Below are the Fermi velocity and lattice parameter a of 8 crystals of space group I4/mmm that contain cadmium. All values were calculated with PBEsol in VASP.

\begin{tabular}{lrr}
\hline
crystal & mean Fermi velocity (×10⁵ m/s) & a (Å) \\
\hline
Zr2Cd & 3.600 & 3.03 \\
HfCd3 & 4.523 & 4.41 \\
CaCd2 & 7.852 & 3.63 \\
CdPb2 & 10.490 & 3.52 \\
CdCu2 & 11.070 & 3.03 \\
AlCd2 & 12.181 & 3.86 \\
CdAg2 & 13.588 & 3.35 \\
Cd & 14.468 & 3.84 \\
\hline
\end{tabular}

No clear connection between the lattice parameter a and the Fermi velocity can be seen in this table. Cd has the highest Fermi velocity in the table, 14.468 ×10⁵ m/s, and Zr2Cd has the lowest, 3.600 ×10⁵ m/s.